Below, the minimum direct gap and effective electron mass of 11 crystals that contain sulfur are shown. These values were obtained from GFN1-xTB calculations in tblite 0.8.0. The crystal structures were relaxed beforehand with PBE+D3(BJ). This is a different method. The column of mean atomic mass comes from the formula, not from the calculations.

```
crystal           mean atomic mass (u)  minimum direct gap (eV)  electron mass (mₑ)
W2MoSeS5 (Cm)                    78.10                    2.102               0.972
W3MoSe4S4 (P3m1)                 90.97                    1.765               0.977
WMoSeS3 (Cm)                     75.82                    1.562               0.789
WMo3S8 (Imm2)                    60.68                    1.515               0.844
Mo4Se3S5 (Pm)                    65.08                    1.509               0.882
WMo3Se4S4 (Cm)                   76.32                    1.413               0.902
MoSeS (Cm)                       68.99                    1.268               0.841
W3MoSe5S3 (P3m1)                 94.88                    1.171               1.011
Mo4TeSe4S3 (Cm)                  76.96                    1.154               0.917
WMo3S8 (P-6m2)                   60.68                    1.022               0.891
WMoSe3S (Pmn2_1)                 91.46                    0.908               0.823
```

The minimum direct gap ranges from 0.908 eV for WMoSe3S to 2.102 eV for W2MoSeS5. In this table, no clear relation is seen between minimum direct gap and effective electron mass.